This table collects calculated effective hole mass, mean nearest-neighbour distance and minimum direct gap for 12 crystals of space group R-3. The calculations used PBE and were carried out in VASP. The mean atomic mass is not a calculated result but follows directly from the formula.

```
crystal    hole mass (mₑ)  mean nearest-neighbour distance (Å)  mean atomic mass (u)  minimum direct gap (eV)
La2HfPbO6            0.96                                 2.20                 75.95                    2.763
Tl6TeO6              0.99                                 2.18                111.53                    1.601
LaTaSn2O6            0.71                                 2.12                 65.33                    2.599
La2YGaO6             1.30                                 2.12                 53.24                    4.330
TaAg2SbO6            1.95                                 2.09                 61.44                    1.702
Na2TaSbO6            2.55                                 2.07                 44.47                    2.897
Na2NbSbO6            2.53                                 2.07                 35.66                    2.609
Ti2SnPbO6            2.05                                 2.01                 51.76                    2.094
Li8TiO6              1.23                                 1.94                 13.29                    3.452
ZnCdC2S6             0.88                                 1.90                 39.42                    1.219
GePbB2O6             1.94                                 1.56                 39.74                    4.143
CaPtB2O6             2.33                                 1.55                 35.28                    2.379
```

The largest and smallest values of mean nearest-neighbour distance are found for La2HfPbO6 (2.20 Å) and CaPtB2O6 (1.55 Å) respectively. As a rule, the mean atomic mass rises as the mean nearest-neighbour distance rises, although individual crystals deviate. Compare Na2NbSbO6 and GePbB2O6: the mean nearest-neighbour distance is 2.07 Å for Na2NbSbO6 and 1.56 Å for GePbB2O6, so Na2NbSbO6 has the larger mean nearest-neighbour distance. Its mean atomic mass is nevertheless lower, at 35.66 u against 39.74 u.

The calculations say nothing about whether all of these crystals can be made, and some of them exist only on paper.